**Crystals that contain sulfur: band gap and formation energy**

For 9 crystals that contain sulfur, the table gives band gap and formation energy. The values come from PBEsol calculations run in Quantum ESPRESSO 7.5. Mean atomic masses come straight from the formulas, not from the calculations.

| crystal | band gap (eV) | mean atomic mass (u) | formation energy (eV/atom) |
|---|---|---|---|
| Zn5TeSe2S2 (R3m) | 0.317 | 68 | -0.630 |
| Mg5TeSe2S2 (R3m) | 1.216 | 47 | -1.189 |
| Sn2Se3S (R-3m) | 0.152 | 84 | -0.358 |
| CdCu4S5 (R3m) | 0.000 | 53 | -0.256 |
| SnBiSbS4 (I-4m2) | 0.000 | 83 | -0.292 |
| YCu3S3 (R-3) | 1.170 | 54 | -0.919 |
| Fe2SbAsS2 (P2_1) | 0.646 | 62 | -0.517 |
| Hg4SeS3 (Pm) | 0.000 | 122 | -0.176 |
| Nb2InCoS2 (Pm) | 0.000 | 71 | -0.566 |

Crystals with a larger band gap mostly have a lower formation energy. Compare Sn2Se3S with Nb2InCoS2. Sn2Se3S has the larger band gap, 0.152 eV against 0.000 eV, and still its formation energy of -0.358 eV/atom is higher than the -0.566 eV/atom of Nb2InCoS2.